For each of 11 point defects in crystals that contain hafnium, the table gives the density of states near the Fermi level and defect formation energy as calculated with PBEsol in VASP 6.6.1.

```
crystal      crystal structure                                                             defect  DOS within 0.4 eV of the Fermi level (states/eV per atom)  defect formation energy (eV)
HfTa2C3                  P-3m1                                       Ta vacancy, cell of 23 atoms                                                        0.3                           5.9
Hf2CN                     R-3m                                       Hf vacancy, cell of 51 atoms                                                        0.2                           5.6
Hf3Te2Se2S2                  –                                 S vacancy, sheet, cell of 26 atoms                                                        0.3                           3.6
Hf5Si2C3                  R-3m                          C vacancy (site 2 of 2), cell of 29 atoms                                                        0.4                           3.3
HfN                  NiAs type                                   N interstitial, cell of 37 atoms                                                        0.2                           3.0
HfTi5N6                   P2/m                          N vacancy (site 3 of 4), cell of 23 atoms                                                        0.4                           2.9
Hf2TiC3                 I4/mmm                                   H interstitial, cell of 31 atoms                                                        0.2                           0.5
ZrHfAl4C5                  R3m                          C vacancy (site 5 of 5), cell of 32 atoms                                                        0.1                           0.3
Zr2HfN3                  P-3m1                                Zr-on-Hf antisite, cell of 24 atoms                                                        0.3                           0.1
ZrHf5N6                   P2/m                                   O interstitial, cell of 25 atoms                                                        0.3                          -0.1
HfPtSi2                 Pmn2_1  Pt-on-Si antisite (next to 4 Hf, 3 Pt and 3 Si), cell of 32 atoms                                                        0.4                          -0.9
```

Sorting by density of states near the Fermi level does not bring the defect formation energy into any clear order.

Energies are given for neutral defects, taking the pure elements as the source and sink of atoms.